Band gaps, computed for crystals that contain oxygen

Below you'll find the band gaps of 10 crystals that contain oxygen. Everything was calculated in VASP at the r2SCAN level. The structures themselves were relaxed beforehand with LDA. The mean atomic mass is fixed by the formula alone and isn't an output of the calculations.

| crystal | structure | band gap (eV) | mean atomic mass (u) |
|---|---|---|---|
| Ag4WO4 | I4/mmm | 1.190 | 75 |
| HfO2 | P2_1/c | 4.621 | 70 |
| HfTi2Pb3O9 | Cmmm | 2.440 | 69 |
| HfWO5 | Amm2 | 0.176 | 63 |
| BaCaHf2O6 | P4mm | 4.107 | 63 |
| Hf2TiNbO8 | Pmmm | 0.000 | 52 |
| GaInO3 | P6_3/mmc | 2.390 | 47 |
| Sr3ZrTi2O9 | P-3m1 | 2.749 | 40 |
| YMnO3 | P6_3/mmc | 0.000 | 38 |
| K2Li8TaNbO10 | P1 | 4.634 | 26 |

Sorting by band gap doesn't put mean atomic mass in any recognisable order here. HfO2 and K2Li8TaNbO10 have nearly the same band gap, 4.621 eV and 4.634 eV, but their mean atomic mass differs clearly: 70 u against 26 u.